**Calculated bulk modulus, Poisson's ratio, volume per atom and shear modulus of crystals that contain selenium**

This table records the bulk modulus, Poisson's ratio, volume per atom and shear modulus calculated for 9 crystals that contain selenium. UPET 0.3.1 was used with PET-OMat-S throughout.

```
crystal        structure  bulk modulus (GPa)  Poisson's ratio  volume per atom (Å³)  shear modulus (GPa)
Ag2HgSnSe2S2          C2               44.99             0.36                  27.2                   14
Cd2SeS              P3m1               48.61             0.35                  28.0                   16
CdHg3Se4           P-43m               41.37             0.34                  30.6                   15
Mg3Zn2Cd3Se8          Pm               46.59             0.33                  27.1                   18
Sn3PbSe2S2        P4/mmm               47.81             0.29                  27.0                   23
Pb6Te2SeS3          P2/m               46.09             0.28                  30.3                   23
Zn4Be2TeSe3S2         Cm               59.89             0.27                  21.2                   32
Ga3InHg2Se8           C2               29.37             0.26                  28.2                   17
Ca3SeS2            P-3m1               53.63             0.22                  24.4                   36
```

No crystal in the table had a Poisson's ratio above that of Ag2HgSnSe2S2, which was 0.36, or below that of Ca3SeS2, which was 0.22. Where the shear modulus was higher, the Poisson's ratio was usually lower. Sn3PbSe2S2 and Ga3InHg2Se8 went against this. With a shear modulus of 23 GPa, Sn3PbSe2S2 exceeded Ga3InHg2Se8, at 17 GPa, yet the Poisson's ratio of Sn3PbSe2S2 was 0.29 and thus higher than the 0.26 of Ga3InHg2Se8. Splitting the table into the 3 crystals that contain cadmium and the rest gave mean Poisson's ratios of 0.34 and 0.28.